**Crystals that contain beryllium and their elastic constant C11, elastic constant C44 and band gap**

Each row of the table is one of 16 crystals that contain beryllium. The columns give the elastic constant C11, elastic constant C44 and band gap. These are results of r2SCAN calculations in the unnamed plane-wave code.

```
crystal              C11 (GPa)  C44 (GPa)  band gap (eV)
Be2C (antifluorite)        606     211.01           1.53
TiBeCo2 (Heusler)          367     130.90           0.00
MgBe3O4 (P3m1)             321      50.59           5.59
HfBe5 (P6/mmm)             278     175.23           0.00
ZrHfBe10 (P6/mmm)          267     172.84           0.00
ZrBe5 (P6/mmm)             257     170.24           0.00
BePd (CsCl type)           252      85.97           0.00
MgBe3 (P-6m2)              155      96.50           0.00
ZnBe3Te2S2 (R3m)           133      39.19           2.07
BeCu3S4 (P-43m)            124      41.56           0.00
ZnBe3Se4 (P-43m)           120      59.21           3.17
ZnBeTeSe (P3m1)            111      28.86           1.84
BeCd2Se2S (I-4m2)           96      29.26           1.72
BeSO4 (I-4)                 89      38.75           7.89
BeCdHgSe3 (P3m1)            72      15.14           0.65
BeTeO4 (I-4)                58      19.25           3.51
```

Crystals with a higher elastic constant C44 mostly have a higher elastic constant C11 as well. Compare ZrBe5 with MgBe3O4. ZrBe5 has an elastic constant C44 of 170.24 GPa, MgBe3O4 one of 50.59 GPa. Still, ZrBe5 has a lower elastic constant C11, with 257 GPa against 321 GPa. Compare HfBe5 with TiBeCo2. The elastic constant C44 is 175.23 GPa for HfBe5 and 130.90 GPa for TiBeCo2. HfBe5 thus has the higher elastic constant C44. Its elastic constant C11 is nevertheless lower, with 278 GPa versus 367 GPa. This is another exception. The highest elastic constant C11 in the table belongs to Be2C, at 606 GPa. The lowest belongs to BeTeO4, at 58 GPa.